# Crystals of space group P3m1: calculated elastic constant C44, shear modulus and mean nearest-neighbour distance

Calculations with SevenNet 0.13.0 at the SevenNet-l3i5+D3(BJ) level yielded the elastic constant C44, shear modulus and mean nearest-neighbour distance reported below for 11 crystals of space group P3m1. The mean atomic mass given in the table follows from the composition alone and does not depend on the calculations.

```
crystal,mean atomic mass (u),C44 (GPa),shear modulus (GPa),mean nearest-neighbour distance (Å)
Sn2I3Br,116.3,3.70,4.91,3.118
Pb2I3Br,145.8,4.62,5.36,3.178
Zn2PBr,60.4,5.34,13.03,2.376
TiSnSe4,80.4,6.70,14.35,2.639
HfSn3Se6S2,89.4,9.75,17.33,2.668
TiSn2Se3S3,68.7,10.37,19.59,2.582
Zr2SeS3,59.6,10.53,21.35,2.585
GaInAs2,83.6,21.75,24.42,2.523
Al4SbAs3,56.8,22.72,26.43,2.487
GaInP2,61.6,27.19,32.45,2.412
GaInN2,53.1,54.02,63.57,2.005
```

A higher mean atomic mass is mostly found in crystals whose mean nearest-neighbour distance is also larger. For Zr2SeS3 and GaInAs2 the tendency does not hold. With 2.585 Å, the mean nearest-neighbour distance of Zr2SeS3 is larger than the 2.523 Å of GaInAs2, yet its mean atomic mass, 59.6 u, is lower than 83.6 u. Another case of this kind is Al4SbAs3, whose mean nearest-neighbour distance of 2.487 Å exceeds the 2.376 Å of Zn2PBr, yet whose mean atomic mass of 56.8 u is lower than the corresponding 60.4 u.